Calculations with PBE+D3(BJ) in GPAW gave the electron affinity and minimum direct gap listed here for 8 sheets that contain iodine.

| crystal | form | electron affinity (eV) | minimum direct gap (eV) |
|---|---|---|---|
| MgI2 | parallel, I over Mg | 2.7 | 4.1 |
| PbI2 | 2 layers | 3.8 | 2.5 |
| CdI2 | parallel, I over I | 3.9 | 2.6 |
| AgI | 3 layers | 4.0 | 1.5 |
| Cd2I3Cl | single layer | 4.0 | 2.3 |
| NbI2O | single layer | 4.4 | 0.8 |
| LiAuI4 | single layer | 5.2 | 0.9 |
| SnPbI6 | single layer | 5.4 | 0.9 |

At 5.4 eV, the electron affinity of SnPbI6 is the largest in the table. The smallest is that of MgI2, at 2.7 eV. A larger minimum direct gap is, as a rule, accompanied by a smaller electron affinity. Compare SnPbI6 and NbI2O: the minimum direct gap is 0.9 eV for SnPbI6 and 0.8 eV for NbI2O, while the electron affinity is 5.4 eV and 4.4 eV. So the crystal with the larger minimum direct gap here has the larger electron affinity.